Table of distance to the site's neighbours and change in volume per atom for point defects in crystals that contain sulfur

The following table holds calculated distance to the site's neighbours and change in volume per atom for 20 point defects in crystals that contain sulfur. We run all calculations with PBEsol in Quantum ESPRESSO 7.5.

| crystal | crystal structure | defect | mean distance to neighbours (Å) | change in volume (%) |
|---|---|---|---|---|
| Cd3HgTe3S | P3m1 | 16.7% P | 2.560 | -4.3 |
| Pb4SeS3 | P4/mmm | N-doped, cell of 32 atoms | 2.729 | -1.8 |
| Cu2AuAsS4 | P-42m | P-doped, cell of 32 atoms | 2.110 | -1.3 |
| Cd6Te2SeS3 | P3m1 | Mn-doped, cell of 36 atoms | 2.473 | -0.9 |
| Pb2SeS | P4/nmm | 12.5% P | 2.904 | -0.9 |
| PtSnTe2S2 | Cm | Br-doped, cell of 24 atoms | 2.848 | -0.5 |
| Y4As2S3 | P-6m2 | Cd-doped, cell of 27 atoms | 2.677 | -0.4 |
| MgPbSeS | R3m | 14.3% Cl | 2.940 | -0.4 |
| VMnCS | P3m1 | 25% N | 2.101 | -0.2 |
| ReTeS | F-43m | 25% As | 2.484 | 0.3 |
| Ag3SbS3 | R3c | Bi-doped, cell of 28 atoms | 2.616 | 0.3 |
| CoSbS | P2_13 | 12.5% Ni | 2.427 | 0.8 |
| Hg8Se3S5 | P3m1 | 20% As | 2.593 | 0.8 |
| Cd6SeS5 | P3m1 | 20% As | 2.643 | 1.6 |
| Ni3Pb2S2 | R-3m | Zn-doped, cell of 28 atoms | 2.248 | 1.9 |
| CdHgS2 | P3m1 | 5.56% Br | 2.891 | 2.3 |
| ZnIn2S4 | I-4 | 25% Sn | 2.573 | 2.6 |
| TaCu3S4 | P-43m | Cd-doped, cell of 32 atoms | 2.574 | 2.8 |
| ZnS | zinc blende | 12.5% Br | 2.657 | 4.9 |
| BPS4 | I-4 | Ge-doped, cell of 30 atoms | 2.371 | 5.8 |

The distance to the site's neighbours does not follow the change in volume per atom in any clear way here.